This table gives the Fermi velocity and density of states near the Fermi level of 6 crystals of space group P4/mmm that contain rhodium. The values come from PBEsol calculations run in FLEUR MaX-R8.1. Before these calculations, all structures were relaxed with PBE. The mean atomic mass was taken from the formula, not from the calculations.

| crystal | mean Fermi velocity (×10⁵ m/s) | mean atomic mass (u) | DOS within 0.2 eV of the Fermi level (states/eV per atom) |
|---|---|---|---|
| TiAlRh2 | 2.9 | 70.2 | 0.836 |
| Fe2PdRh | 3.1 | 80.3 | 1.084 |
| Al2NiRh | 4.5 | 53.9 | 0.441 |
| NbRh | 5.9 | 97.9 | 0.843 |
| Al2PtRh | 6.0 | 88.0 | 0.410 |
| Al3Rh | 7.2 | 46.0 | 0.394 |

Al3Rh has the highest Fermi velocity, with 7.2 ×10⁵ m/s. TiAlRh2 has the lowest, with 2.9 ×10⁵ m/s. The Fermi velocity mostly falls as the density of states near the Fermi level rises. Crystals with a higher density of states near the Fermi level usually show a lower Fermi velocity. Against the trend, the Fermi velocity of Fe2PdRh is higher than that of TiAlRh2, at 3.1 ×10⁵ m/s against 2.9 ×10⁵ m/s. This holds although the density of states near the Fermi level of Fe2PdRh is higher, at 1.084 states/eV per atom against 0.836 states/eV per atom.